We consider 15 films that contain magnesium. Their work function, surface energy and band gap were computed in GPAW 26.7.0 at the LDA level and are listed below.

| crystal | crystal structure | film | work function (eV) | surface energy (J/m²) | band gap (eV) |
|---|---|---|---|---|---|
| Mg2Ni(101) | I4/mcm | 7.9 Å | 3.93 | 1.2 | 0.00 |
| MgZnO2(010) | Cmmm | 3.9 Å | 4.93 | 3.5 | 0.00 |
| MgZn2O3(100) | C2/m | 4.5 Å | 4.57 | 2.2 | 0.00 |
| MgAg2(001) | Immm | 8.8 Å | 4.52 | 1.4 | 0.00 |
| Mg2CdO3(10-10) | P-3m1 | 7.9 Å | 3.94 | 2.6 | 0.00 |
| MgAg(110) | CsCl type | 4.6 Å | 4.01 | 1.0 | 0.00 |
| MgTiB4(11-20) | P6/mmm | 9.0 Å | 4.69 | 3.7 | 0.00 |
| LiMg2Sn(010) | Cm | 6.7 Å | 4.19 | 0.6 | 0.00 |
| MgSn(100) | Pmmn | 10.6 Å | 3.98 | 0.6 | 0.00 |
| MgAl2(11-20) | P-3m1 | 4.4 Å | 4.00 | 1.0 | 0.00 |
| LuMg3(111) | Cu3Au type | 13.0 Å | 3.72 | 1.0 | 0.00 |
| Mg2PtSi(10-10) | P6_3/mmc | 11.0 Å | 3.88 | 1.6 | 0.00 |
| Mg3Cd(111) | Cu3Au type | 7.5 Å | 4.04 | 0.7 | 0.00 |
| LiMg2Ga(110) | Heusler | 9.2 Å | 3.99 | 0.7 | 0.00 |
| YMgGa(10-10) | P-62m | 18.5 Å | 3.43 | 1.5 | 0.00 |

A similar work function does not imply a similar surface energy. For Mg2CdO3(10-10) the values are 3.94 eV and 2.6 J/m². For MgSn(100) they are 3.98 eV and 0.6 J/m². Knowing the work function of a crystal in this table does not tell us much about its surface energy. We may divide the table into two groups. The 3 crystals that contain oxygen have a mean surface energy of 2.8 J/m². The others have one of 1.2 J/m².